We report lattice parameter a, maximum zone-centre phonon frequency without LO shift, degree of spin polarisation near the Fermi level and maximum atomic spin moment of 12 crystals of the CsCl type, all computed with PBEsol using the unnamed plane-wave code.

```
crystal,a (Å),"max. phonon at Γ, no LO shift (cm⁻¹)",degree of spin polarisation (%),max. spin moment of an atom (μB)
CoSi,2.75,279.77,54,0.5
TiCo,2.94,235.36,22,0.8
MnRu,2.95,230.11,63,2.9
CoRu,2.89,218.76,52,1.3
CoPt,2.97,208.78,82,1.9
ErMg,3.80,206.65,73,2.4
MnAg,3.16,193.48,49,3.9
VRh,3.00,161.89,50,1.2
HfCu,3.20,149.00,5,0.2
MnW,2.97,148.23,53,0.6
ThDy,3.90,103.16,65,4.7
ThGd,3.93,97.88,19,7.1
```

The maximum zone-centre phonon frequency without LO shift ranges from 97.88 cm⁻¹ for ThGd to 279.77 cm⁻¹ for CoSi. Where the maximum zone-centre phonon frequency without LO shift is higher, the lattice parameter a is usually smaller. The trend does not hold for ErMg and MnW: with a higher maximum zone-centre phonon frequency without LO shift (206.65 cm⁻¹ against 148.23 cm⁻¹), ErMg has a larger lattice parameter a (3.80 Å against 2.97 Å). The maximum zone-centre phonon frequency without LO shift barely separates CoPt (208.78 cm⁻¹) from ErMg (206.65 cm⁻¹), whereas the lattice parameter a does: 2.97 Å against 3.80 Å. Crystals that contain cobalt (4 in total) average 235.67 cm⁻¹ in maximum zone-centre phonon frequency without LO shift, the others 161.30 cm⁻¹.